Volume per atom and band gap of crystals of space group C2/m that contain lead

PBE calculations in CP2K gave the volume per atom and band gap listed here for 12 crystals of space group C2/m that contain lead.

<table>
<tr><th>crystal</th><th>volume per atom (Å³)</th><th>band gap (eV)</th></tr>
<tr><td>Lu2Pb2O7</td><td>17.1</td><td>0.91</td></tr>
<tr><td>Sr2SnPbO6</td><td>15.0</td><td>0.74</td></tr>
<tr><td>CdPb5Te6</td><td>34.3</td><td>0.65</td></tr>
<tr><td>Pb2TeS</td><td>31.2</td><td>0.62</td></tr>
<tr><td>Ba2SnPbO6</td><td>16.0</td><td>0.32</td></tr>
<tr><td>SnPb5Se2S4</td><td>27.8</td><td>0.28</td></tr>
<tr><td>Ag2SiPbS4</td><td>22.2</td><td>0.25</td></tr>
<tr><td>Si2Pb</td><td>26.3</td><td>0.00</td></tr>
<tr><td>Ag2SnPbS4</td><td>21.5</td><td>0.00</td></tr>
<tr><td>SiGePb2</td><td>29.7</td><td>0.00</td></tr>
<tr><td>Ru3PbO8</td><td>11.9</td><td>0.00</td></tr>
<tr><td>Ag2GePbS4</td><td>20.4</td><td>0.00</td></tr>
</table>

In this table, volume per atom and band gap show no clear relation. Of the crystals, 3 contain silicon. Their mean band gap is 0.08 eV, against 0.39 eV for the others.